For 18 films that contain phosphorus, the ionisation energy, minimum direct gap and electron affinity were calculated with LAK using VASP 6.6.1, and the results are given below. The crystal structures were relaxed beforehand with PBEsol.

```
crystal             crystal structure                     film  ionisation energy (eV)  minimum direct gap (eV)  electron affinity (eV)
NaZnP(100)                     P4/nmm                   12.0 Å                     4.0                    1.373                     2.6
Al2GaSbP2(010)                      –  12 Å, Sb at the surface                     4.3                    0.946                     3.8
Ga3In2As3P2(010)                 Imm2                    6.1 Å                     5.0                    0.936                     4.8
Al3Sb2P(100)                     Imm2                   10.5 Å                     5.3                    1.274                     4.2
Na2PS3(110)                      C2/m                   16.7 Å                     5.3                    3.764                     1.9
AgP2(001)                      P2_1/c                   14.2 Å                     5.4                    0.637                     5.0
GaIn4As2P3(11-20)                 R3m                    6.2 Å                     5.4                    1.064                     4.5
AgPS3(010)                       C2/m                   10.1 Å                     5.6                    2.057                     3.7
Ga4InP5(11-20)                    R3m                    5.9 Å                     5.7                    1.077                     4.8
AlGaPN(11-20)                    P3m1                    5.3 Å                     5.7                    1.745                     4.1
AlIn2P3(010)                     Imm2                   18.2 Å                     5.7                    2.255                     3.9
AlIn4P5(11-20)                    R3m                    8.2 Å                     5.7                    2.140                     3.8
Al3In2As2P3(11-20)                R3m                    8.1 Å                     5.8                    2.094                     3.9
Al2GaInP4(010)                     Cm                    5.9 Å                     5.8                    0.941                     4.9
AlInP2(11-20)                     R3m                    8.0 Å                     5.9                    2.263                     3.9
Si4PN3O2(110)                       –    9 Å, P at the surface                     6.1                    2.472                     3.6
BP(110)                   zinc blende                    6.4 Å                     6.1                    1.994                     5.0
AlP(10-10)                   wurtzite                   13.4 Å                     6.1                    2.632                     3.7
```

The minimum direct gap is largest for Na2PS3(110) (3.764 eV) and smallest for AgP2(001) (0.637 eV). Where the electron affinity is larger, the minimum direct gap is mostly smaller. Compare AlInP2(11-20) and NaZnP(100): the electron affinity is 3.9 eV for AlInP2(11-20) and 2.6 eV for NaZnP(100), while the minimum direct gap is 2.263 eV and 1.373 eV. So the crystal with the larger electron affinity here has the larger minimum direct gap. Another case runs against the trend: BP(110) has a larger electron affinity than Al2GaSbP2(010) (5.0 eV and 3.8 eV), but the minimum direct gap of BP(110) is larger, with 1.994 eV against 0.946 eV. Of the crystals, 6 contain gallium. Their mean minimum direct gap is 1.118 eV, compared with 2.080 eV for the remainder.